In the table that follows, 7 crystals of space group P-3m1 are listed together with their volume per atom, isotopically pure lattice thermal conductivity at 300 K and density. These values were not measured but calculated, with PET-MAD-S 1.6+D3(BJ) in UPET.

```
crystal   volume per atom (Å³)  lattice thermal conductivity at 300 K, single isotopes (W/(m K))  density (g/cm³)
BS                        13.5                                                            154.61             2.64
BSe                       15.7                                                            140.15             4.75
BTe                       20.4                                                             77.53             5.63
CaZn2P2                   18.6                                                              7.72             4.15
BaMg2P2                   24.7                                                              7.06             3.34
BaMg2Sb2                  31.8                                                              6.71             4.48
BaMg2As2                  26.6                                                              6.52             4.20
```

The volume per atom ranged from 13.5 Å³ for BS to 31.8 Å³ for BaMg2Sb2. In most cases, a crystal with a higher isotopically pure lattice thermal conductivity at 300 K than another had a smaller volume per atom. This did not hold for BTe and CaZn2P2. The isotopically pure lattice thermal conductivity at 300 K of BTe was higher (77.53 W/(m K) against 7.72 W/(m K)), while its volume per atom was larger (20.4 Å³ against 18.6 Å³). The series BS 13.5 Å³, BSe 15.7 Å³, BTe 20.4 Å³ showed a steady rise of the volume per atom as one element was replaced by the next one down its group. Crystals that contain magnesium, of which there were 3, had a mean volume per atom of 27.7 Å³, compared with 17.1 Å³ for all others.